Here we compare 10 crystals of space group I4/mmm that contain fluorine. For each one the table gives the mean nearest-neighbour distance and net spin moment per atom. The values come from PBEsol calculations in the unnamed plane-wave code.

| crystal | mean nearest-neighbour distance (Å) | net moment per atom (μB) |
|---|---|---|
| K2CrF4 | 2.182 | 0.0 |
| K2MnF4 | 2.221 | 0.0 |
| K2NiF4 | 2.169 | 0.0 |
| K2CuF4 | 2.168 | 0.0 |
| In2NiF4 | 2.229 | 0.3 |
| In2CoF4 | 2.249 | 0.4 |
| In2FeF4 | 2.244 | 0.6 |
| Sr2Fe2Se2OF2 | 2.353 | 0.9 |
| Ba2Fe2Se2OF2 | 2.432 | 0.9 |
| Eu3In2O5F2 | 2.254 | 1.7 |

At the top of the mean nearest-neighbour distance scale stands Ba2Fe2Se2OF2, with 2.432 Å. At the bottom stands K2CuF4, with 2.168 Å. As a rule, a larger net spin moment per atom comes with a larger mean nearest-neighbour distance. The rule is a tendency, not a law. An exception is Eu3In2O5F2 against Ba2Fe2Se2OF2. Its net spin moment per atom is larger (1.7 μB against 0.9 μB), yet its mean nearest-neighbour distance is smaller (2.254 Å against 2.432 Å).